### Band gap, electron affinity and ionisation energy in films with (100) faces

The band gap, electron affinity and ionisation energy shown here were calculated for 13 films with (100) faces with SIESTA at the optB88-vdW level. The crystal structures had been relaxed with PBEsol before these calculations.

| crystal | crystal structure | film | band gap (eV) | electron affinity (eV) | ionisation energy (eV) |
|---|---|---|---|---|---|
| Sr2ZrHfO6(100) | I4/m | 5.7 Å | 3.906 | 1.30 | 5.206 |
| SrZrO3(100) | Pnma | 5.8 Å | 3.555 | 1.40 | 4.960 |
| BaZnSO(100) | Cmcm | 5.9 Å | 2.246 | 2.11 | 4.358 |
| Hf2N2O(100) | C2/m | 11.1 Å | 1.780 | 3.00 | 4.779 |
| AlIn2As3(100) | I-4m2 | 4.2 Å | 1.634 | 3.58 | 5.211 |
| LiBiTeSe(100) | Pmn2_1 | 4.5 Å | 1.244 | 3.74 | 4.982 |
| ZrO2(100) | Pca2_1 | 10.5 Å | 3.478 | 3.84 | 7.314 |
| MgZnHg3Te5(100) | Imm2 | 6.8 Å | 1.264 | 3.87 | 5.138 |
| Si2Ge2SnC(100) | Imm2 | 3.6 Å | 0.913 | 3.95 | 4.862 |
| Sc2GeTe2Se2(100) | Imm2 | 5.6 Å | 0.635 | 4.06 | 4.697 |
| GaIn2As3(100) | I-4m2 | 6.3 Å | 0.339 | 4.63 | 4.970 |
| GaIn4P5(100) | Imm2 | 6.1 Å | 0.600 | 4.66 | 5.256 |
| HfGeO4(100) | Cmmm | 6.5 Å | 1.642 | 6.51 | 8.154 |

Crystals with larger electron affinities mostly have smaller band gaps. The trend does not always hold. HfGeO4(100) has a larger electron affinity than Si2Ge2SnC(100) (6.51 eV against 3.95 eV), yet its band gap is larger: 1.642 eV compared with 0.913 eV. For ZrO2(100) the electron affinity is 3.84 eV, for MgZnHg3Te5(100) it is 3.87 eV, almost the same. The band gap, by contrast, is 3.478 eV for ZrO2(100) and 1.264 eV for MgZnHg3Te5(100).